This table gives the degree of spin polarisation near the Fermi level and maximum atomic spin moment of 11 crystals that contain platinum. The values come from PBE calculations run in VASP 6.6.1. Atomic positions and cells were relaxed beforehand with PBEsol. No calculation was needed for the mean atomic mass. The formula determines it.

| crystal | degree of spin polarisation (%) | mean atomic mass (u) | max. spin moment of an atom (μB) |
|---|---|---|---|
| Mn2Ni5Pt (P4/mmm) | 6 | 75 | 3.2 |
| Fe7Pt (Cmmm) | 16 | 73 | 2.6 |
| VPt3 (I4/mmm) | 30 | 159 | 0.6 |
| Mn2NiPt (Cmmm) | 31 | 91 | 3.6 |
| Fe2Co3Pt3 (P-4m2) | 47 | 109 | 2.9 |
| Fe4Pt (I4/mmm) | 49 | 84 | 2.7 |
| Fe2Ni3Pt3 (Pmmm) | 53 | 109 | 3.1 |
| CoPtB (Fmmm) | 53 | 88 | 1.1 |
| Fe2Ni3Pt3 (Pmm2) | 56 | 109 | 3.0 |
| AlNi6Pt (P4/mmm) | 56 | 72 | 0.3 |
| Fe2CoCu3Pt2 (Pmm2) | 61 | 94 | 3.0 |

- Fe2CoCu3Pt2 has the highest degree of spin polarisation near the Fermi level, with 61 %. Mn2Ni5Pt has the lowest, with 6 %.
- These data show no clear dependence of the maximum atomic spin moment on the degree of spin polarisation near the Fermi level.
- The 3 crystals that contain cobalt have a mean degree of spin polarisation near the Fermi level of 54 %. The other crystals have a mean of 37 %.